I ran PW91 calculations in FLEUR for 9 crystals that contain tin, and the table below gives the minimum direct gaps that came out of them. The geometries come from an earlier relaxation with r2SCAN, not from these calculations. The mean atomic mass in the table is not a result of the calculations but follows directly from the formula.

| crystal | structure | mean atomic mass (u) | minimum direct gap (eV) |
|---|---|---|---|
| HfSnO4 | P4/nbm | 60 | 3.1 |
| Si2GeSnO8 | Immm | 31 | 2.6 |
| SnPbO3 | cubic perovskite | 75 | 2.5 |
| ScTaSn2O6 | Fm-3m | 56 | 1.9 |
| ZrTiSn2O6 | Fm-3m | 47 | 1.8 |
| MgCdGeSnO6 | R3 | 42 | 1.7 |
| NaLaSn2O6 | Fm-3m | 50 | 1.7 |
| SnO2 | fluorite | 50 | 1.6 |
| MgSnTeSe | P3m1 | 87 | 0.5 |

As far as this table goes, the minimum direct gap shows no clear dependence on the mean atomic mass. Of all the crystals in the table, HfSnO4 has the largest minimum direct gap, at 3.1 eV, while MgSnTeSe has the smallest, at 0.5 eV.